Formation energies of crystals of three elements

Calculations with PBEsol in VASP 6.6.1 gave the formation energies of 13 crystals of three elements. The table below shows the results. The mean atomic mass is not a calculated result. It follows from the chemical formula.

| crystal | structure | formation energy (eV/atom) | mean atomic mass (u) |
|---|---|---|---|
| CoNi2Si6 | Immm | -0.53 | 38 |
| CrFeB8 | C2/m | -0.28 | 19 |
| EuFe2As2 | I4/mmm | -0.69 | 83 |
| Mg5Cd3Te8 | P222 | -0.65 | 92 |
| Cd3Cu4O7 | Imm2 | -0.72 | 50 |
| SiGeSn2 | I2_12_12_1 | 0.08 | 85 |
| Cs4Fe2S5 | Cm | -0.71 | 73 |
| Hf4Nb3C7 | C2/m | -0.89 | 77 |
| Sn6BiAs3 | R-3m | 0.17 | 115 |
| Ti3WSi4 | Pm | -0.65 | 55 |
| Zr6AlSb | C2/m | -0.34 | 87 |
| La9Pd2Pt4 | P1 | -0.82 | 150 |
| CoIr3Sn4 | R3 | -0.08 | 139 |

These crystals show no clear trend in the mean atomic mass with the formation energy. Sn6BiAs3 has the highest formation energy in the table (0.17 eV/atom). The lowest belongs to Hf4Nb3C7 (-0.89 eV/atom).